**Calculated lattice parameter a, longitudinal speed of sound and maximum atomic spin moment of crystals with the cubic perovskite structure**

This table lists the lattice parameter a, longitudinal speed of sound and maximum atomic spin moment of 7 crystals with the cubic perovskite structure. All values were calculated with PBEsol in GPAW.

```
crystal   a (Å)  longitudinal speed of sound (km/s)  max. spin moment of an atom (μB)
SrFeO3   3.8066                               7.286                               2.8
NaMnH3   3.6932                               6.074                               3.7
KCoF3    4.0346                               5.704                               2.6
KFeF3    4.0929                               5.690                               3.6
RbMnH3   3.9808                               4.900                               4.0
CsMnF3   4.3140                               4.688                               4.5
CsMnH3   4.1086                               4.275                               4.1
```

For SrFeO3 the longitudinal speed of sound is 7.286 km/s. No crystal in the table goes above that. For CsMnH3 it is 4.275 km/s, and none goes below. A rough rule holds in this set. A larger lattice parameter a tends to come with a lower longitudinal speed of sound. Treat it as a tendency only. Not every pair follows the trend. For SrFeO3 the lattice parameter a is 3.8066 Å and the longitudinal speed of sound is 7.286 km/s. For NaMnH3 they are 3.6932 Å and 6.074 km/s. So SrFeO3 has the larger lattice parameter a, but its longitudinal speed of sound is higher. Now group the crystals. Take the 4 that contain manganese. Their longitudinal speed of sound averages 4.984 km/s. For the rest, the average is 6.227 km/s.